Data on crystals of space group I-42d: band gap and formation energy

The table below gives the band gap and formation energy of 16 crystals of space group I-42d, calculated with r2SCAN in VASP 6.6.1. Mean atomic masses are taken from the formulae and do not come from the calculations.

```
crystal     band gap (eV)  mean atomic mass (u)  formation energy (eV/atom)
InBN2                2.21                 38.41                      -0.405
BSi2Sb               0.00                 47.19                       0.134
CuGeP2               0.00                 49.53                      -0.079
SiSnP2               0.00                 52.19                       0.060
MgHfN2               2.94                 57.70                      -1.566
CdGeP2               1.24                 61.75                      -0.162
GeSnP2               0.00                 63.32                       0.184
ZnGeAs2              0.58                 71.96                      -0.234
SiGe2Sn              0.67                 73.01                       0.039
CaLa2Se4             2.23                 90.54                      -2.334
SiGe2Pb              0.00                 95.14                       0.152
GaCuTe2              0.72                 97.12                      -0.352
AlAuTe2              0.73                119.79                      -0.352
TlCuTe2              0.00                130.78                      -0.182
Hf2InPt2Sb           1.02                163.95                      -1.053
SnPb3                0.00                185.08                       0.087
```

There is a general tendency for a larger band gap to be accompanied by a lower formation energy. Compare CdGeP2 with GaCuTe2: the band gap is 1.24 eV for CdGeP2 and 0.72 eV for GaCuTe2, so larger for CdGeP2, whereas the formation energy of CdGeP2, -0.162 eV/atom, is higher than that of GaCuTe2, -0.352 eV/atom. A nearly identical band gap need not mean a similar formation energy, as InBN2 (2.21 eV, -0.405 eV/atom) and CaLa2Se4 (2.23 eV, -2.334 eV/atom) show.